### Crystals that contain zinc: mean nearest-neighbour distance, density and band gap

For 10 crystals that contain zinc, the mean nearest-neighbour distance, density and band gap were calculated with r2SCAN, using VASP, and are listed in the table.

| crystal | mean nearest-neighbour distance (Å) | density (g/cm³) | band gap (eV) |
|---|---|---|---|
| Mg2ZnCdS2O2 (Pm) | 2.10 | 3.92 | 1.9 |
| Zn5CdTe6 (Cm) | 2.66 | 5.63 | 1.6 |
| Zn4TeSe2S (P-42m) | 2.43 | 5.16 | 1.6 |
| ZnCd2Te3 (I-4m2) | 2.75 | 5.65 | 1.3 |
| ZnHg2PbTe4 (R3m) | 2.82 | 6.77 | 0.5 |
| ZnCuO2 (P4/mmm) | 2.12 | 7.03 | 0.0 |
| ZnSn3S4 (Pm-3m) | 2.82 | 5.09 | 0.0 |
| ZnHg3Te4 (Cmmm) | 2.87 | 8.81 | 0.0 |
| La3Zn2Ag (P-3m1) | 3.23 | 6.72 | 0.0 |
| ZnSn3O4 (Cmmm) | 2.28 | 7.09 | 0.0 |

In most cases, a crystal whose density is higher has a smaller band gap. Compare ZnCd2Te3 with ZnSn3S4: the density is 5.65 g/cm³ for ZnCd2Te3 and 5.09 g/cm³ for ZnSn3S4, so ZnCd2Te3 has the higher density. Its band gap, however, is larger, 1.3 eV against 0.0 eV. Taking only the 3 crystals that contain sulfur, the density averages 4.72 g/cm³. The remaining crystals average 6.81 g/cm³.